# Computed mean nearest-neighbour distance and formation energy for crystals that contain oxygen

The following table gives the mean nearest-neighbour distance and formation energy for 7 crystals that contain oxygen. Every entry is the result of a PBEsol calculation performed with VASP 6.6.1.

| crystal | structure | mean nearest-neighbour distance (Å) | formation energy (eV/atom) |
|---|---|---|---|
| HfNb2VO8 | P2/m | 1.990 | -2.86 |
| VBiO3 | R3m | 1.999 | -1.77 |
| Cs3CuO | P6_3/mmc | 3.007 | -0.45 |
| Hf2SiGeO8 | I-4m2 | 1.759 | -3.01 |
| Sr2CdPdO4 | P4/mmm | 2.133 | -1.60 |
| TiO2 | rutile | 1.944 | -3.14 |
| BaNaNb2O6 | P4/mmm | 2.171 | -2.83 |

Of the crystals in the table, Cs3CuO has the highest formation energy, -0.45 eV/atom, and TiO2 the lowest, -3.14 eV/atom. On the whole, crystals with a larger mean nearest-neighbour distance also have a higher formation energy, although the rule is not without exceptions. Consider TiO2 and Hf2SiGeO8. The mean nearest-neighbour distance is 1.944 Å for TiO2 and 1.759 Å for Hf2SiGeO8, so TiO2 has the larger mean nearest-neighbour distance. Its formation energy, however, is lower: -3.14 eV/atom, as against -3.01 eV/atom. HfNb2VO8 and VBiO3 have nearly the same mean nearest-neighbour distance, 1.990 Å and 1.999 Å, but clearly different formation energies: -2.86 eV/atom and -1.77 eV/atom.